# Results for crystals with the Heusler structure that contain copper, Fermi velocity and lattice parameter a

Below are the Fermi velocity and lattice parameter a for 12 crystals with the Heusler structure that contain copper, calculated with r2SCAN as implemented in VASP 6.6.1.

| crystal | mean Fermi velocity (×10⁵ m/s) | a (Å) |
|---|---|---|
| ZnNi2Cu | 6.453 | 5.6445 |
| Hf2AlCu | 3.117 | 6.5533 |
| InCuAu2 | 13.937 | 6.4833 |
| GaCuAu2 | 12.683 | 6.2667 |
| Cu2AgGe | 10.546 | 6.1006 |
| NiCu2Sn | 7.945 | 6.0052 |
| AlCu2Au | 12.989 | 6.0319 |
| InCuPd2 | 8.523 | 6.2610 |
| CuAu2Sn | 9.740 | 6.5752 |
| LiAlCu2 | 11.554 | 5.8378 |
| AlCuRu2 | 3.729 | 5.9245 |
| MgCu2Ge | 7.443 | 6.0714 |

Sorting by lattice parameter a tells little about the Fermi velocity here, as the two do not appear to be related. Of all the entries, InCuAu2 shows the highest Fermi velocity (13.937 ×10⁵ m/s) and Hf2AlCu the lowest (3.117 ×10⁵ m/s).